## Computed maximum shift of a host atom, outward shift of the neighbours and defect formation energy for magnesium vacancies in crystals that contain sulfur

The table below gives maximum shift of a host atom, outward shift of the neighbours and defect formation energy for 7 magnesium vacancies in crystals that contain sulfur. All values were obtained from r2SCAN calculations carried out in the unnamed plane-wave code.

| crystal | crystal structure | defect | max. shift of a host atom (Å) | mean outward shift of neighbours (Å) | defect formation energy (eV) |
|---|---|---|---|---|---|
| Mg4ZnHgSe2S4 | Cm | Mg vacancy (site 3 of 4), cell of 23 atoms | 0.8 | 0.3 | 4.8 |
| Mg3Cd3Te2S4 | Pm | Mg vacancy (site 1 of 3), cell of 23 atoms | 0.5 | 0.0 | 5.0 |
| Mg2TeS | P3m1 | Mg vacancy (next to 1 S and 3 Te), cell of 35 atoms | 0.3 | -0.2 | 4.1 |
| MgCdSeS | P3m1 | Mg vacancy, cell of 35 atoms | 0.3 | 0.0 | 5.9 |
| Mg3Zn2S5 | I4/mmm | Mg vacancy (site 2 of 2), cell of 49 atoms | 0.3 | 0.1 | 5.4 |
| Mg2ZrTiS6 | R3 | Mg vacancy (site 2 of 2), cell of 39 atoms | 0.2 | 0.1 | 5.5 |
| MgS | rock salt | Mg vacancy, cell of 53 atoms | 0.1 | 0.1 | 6.0 |

In general, the defect formation energy is lower where the maximum shift of a host atom is larger, with some exceptions. Compared with the Mg vacancy in Mg2TeS, the Mg vacancy in Mg3Cd3Te2S4 has a larger maximum shift of a host atom (0.5 Å versus 0.3 Å) but a defect formation energy that is higher (5.0 eV versus 4.1 eV), contrary to the general tendency. Among these crystals, the Mg vacancy in Mg4ZnHgSe2S4 has the largest maximum shift of a host atom, 0.8 Å, and the Mg vacancy in MgS the smallest, 0.1 Å. The energies of the defects, which are neutral, are calculated for exchange of atoms with the pure elements.